The table below lists the surface energy, work function and mean nearest-neighbour distance of 8 films with (110) faces, all calculated with PBEsol in the unnamed code.

| crystal | crystal structure | film | surface energy (J/m²) | work function (eV) | mean nearest-neighbour distance (Å) |
|---|---|---|---|---|---|
| Hf4TiN5(110) | I4/mmm | 8.9 Å | 1.681 | 2.25 | 2.13 |
| TaC(110) | rock salt | 14.1 Å | 3.605 | 4.17 | 2.17 |
| TiPtGe(110) | half-Heusler | 6.3 Å | 2.166 | 4.36 | 2.51 |
| AlIr(110) | CsCl type | 8.5 Å | 2.169 | 5.16 | 2.54 |
| TiVGe4(110) | F222 | 4.2 Å | 1.222 | 4.54 | 2.56 |
| Sc6As2S(110) | C2/m | 7.0 Å | 1.542 | 3.44 | 2.60 |
| NaAuPb(110) | Fmmm | 4.9 Å | 0.541 | 3.51 | 2.85 |
| Th3LaZn2(110) | Fmm2 | 7.3 Å | 1.265 | 3.23 | 2.97 |

TaC(110) has the highest surface energy in the table, at 3.605 J/m², while NaAuPb(110) has the lowest surface energy, at 0.541 J/m². The surface energy and the mean nearest-neighbour distance run roughly against each other in this table, in that a higher surface energy usually comes with a smaller mean nearest-neighbour distance. Comparing AlIr(110) and Hf4TiN5(110) shows an exception. The surface energy is higher for AlIr(110) (2.169 J/m²) than for Hf4TiN5(110) (1.681 J/m²). The mean nearest-neighbour distance, however, is larger for AlIr(110) (2.54 Å) than for Hf4TiN5(110) (2.13 Å).